Crystals that contain magnesium and their Debye temperature and longitudinal speed of sound

Below are 9 crystals that contain magnesium with their Debye temperature and longitudinal speed of sound. The values come from calculations with SevenNet-l3i5, run in SevenNet 0.13.0. Mean atomic mass is fixed by the formula. It is not an output of the calculations.

```
crystal         structure  mean atomic mass (u)  elastic Debye temperature (K)  longitudinal speed of sound (km/s)
Mg2HfSiAs4            I-4                 69.36                          189.6                                3.97
Na4MgCdCl8           P2/m                 36.59                          230.4                                3.82
MgZn3Cd2O6             R3                 45.10                          333.2                                5.27
MgZnRh4O8           F-43m                 44.95                          338.6                                5.72
Ba3Mg2ZnB3O9F3         R3                 36.16                          368.2                                5.30
Mg3Zn3W2N8             Pm                 46.80                          378.6                                5.44
Mg4Ta2O9             P321                 40.21                          408.8                                5.11
MgZnF4             I4_1md                 27.61                          475.1                                6.18
MgSiO3               C2/m                 20.08                          750.4                                8.34
```

The Debye temperature is highest for MgSiO3 (750.4 K) and lowest for Mg2HfSiAs4 (189.6 K). Crystals with a higher Debye temperature mostly have a higher longitudinal speed of sound. Mg4Ta2O9 is an exception. Its Debye temperature is higher than that of MgZnRh4O8 (408.8 K against 338.6 K). But its longitudinal speed of sound is lower: 5.11 km/s against 5.72 km/s.